### A table of elastic constant C13 and bulk modulus for crystals of space group R-3m that contain sulfur

We calculated the elastic constant C13 and bulk modulus of 14 crystals of space group R-3m that contain sulfur with PET-OMat-S, using UPET, and collected the results in the table.

| crystal | C13 (GPa) | bulk modulus (GPa) |
|---|---|---|
| Pt4GeS5 | 99.6 | 113.69 |
| Li2Cr3SO8 | 67.3 | 120.42 |
| Co3Ge2S2 | 64.0 | 107.64 |
| AlCo3SnS2 | 54.3 | 112.53 |
| ZnSnS2 | 51.2 | 65.75 |
| Ag2Bi2SeS3 | 43.5 | 56.73 |
| Sn5Se4S | 40.8 | 48.54 |
| LiTiS2 | 38.7 | 62.87 |
| Pb5TeS4 | 36.4 | 46.99 |
| NbInS4 | 36.1 | 77.55 |
| LiScS2 | 23.9 | 54.33 |
| LiYS2 | 21.6 | 48.12 |
| LiAlS2 | 20.9 | 64.52 |
| ZrSn3S8 | 15.8 | 36.40 |

The elastic constant C13 ranges from 15.8 GPa for ZrSn3S8 up to 99.6 GPa for Pt4GeS5. Where the bulk modulus is higher, the elastic constant C13 is usually higher too. One pair that goes against it is NbInS4 (bulk modulus 77.55 GPa, elastic constant C13 36.1 GPa) and Ag2Bi2SeS3 (bulk modulus 56.73 GPa, elastic constant C13 43.5 GPa). NbInS4 has the higher bulk modulus, yet its elastic constant C13 is lower. LiAlS2 and Sn5Se4S also break the trend. Of the two, LiAlS2 has the higher bulk modulus, 64.52 GPa compared with 48.54 GPa, yet its elastic constant C13, 20.9 GPa, is lower than that of Sn5Se4S, 40.8 GPa. With 113.69 GPa and 112.53 GPa, Pt4GeS5 and AlCo3SnS2 are close in bulk modulus, yet their elastic constant C13 is quite different, 99.6 GPa and 54.3 GPa.